For 9 crystals that contain aluminium, the band gaps were calculated with PBE0 in PySCF. The values are collected in the following table. Structural relaxation preceded these calculations and was performed with r2SCAN. The mean atomic mass requires no calculation, since it is determined by the formula alone.

| crystal | structure | band gap (eV) | mean atomic mass (u) |
|---|---|---|---|
| InAlN2 | Pmc2_1 | 3.2 | 42 |
| Al3Sb2As | I-4m2 | 2.3 | 67 |
| AlGaInN3 | P3m1 | 2.6 | 42 |
| Al2SbAs | R3m | 1.8 | 63 |
| AlGaIn2Sb2As2 | Cm | 1.2 | 90 |
| Al4SbAsP2 | P-42m | 1.8 | 46 |
| Al2GaInSbAsP2 | Cm | 1.3 | 62 |
| InAlSb2 | P3m1 | 1.6 | 96 |
| AlN | wurtzite | 6.5 | 20 |

The table shows a tendency for the band gap to be smaller in crystals whose mean atomic mass is higher. Al3Sb2As and Al2GaInSbAsP2 run against this tendency. Al3Sb2As has the higher mean atomic mass of the two (67 u and 62 u), while its band gap is larger (2.3 eV and 1.3 eV). Among these crystals, AlN has the largest band gap, at 6.5 eV, and AlGaIn2Sb2As2 the smallest, at 1.2 eV. A mean band gap of 1.7 eV is found for the 6 crystals that contain antimony, compared with 4.1 eV for the rest.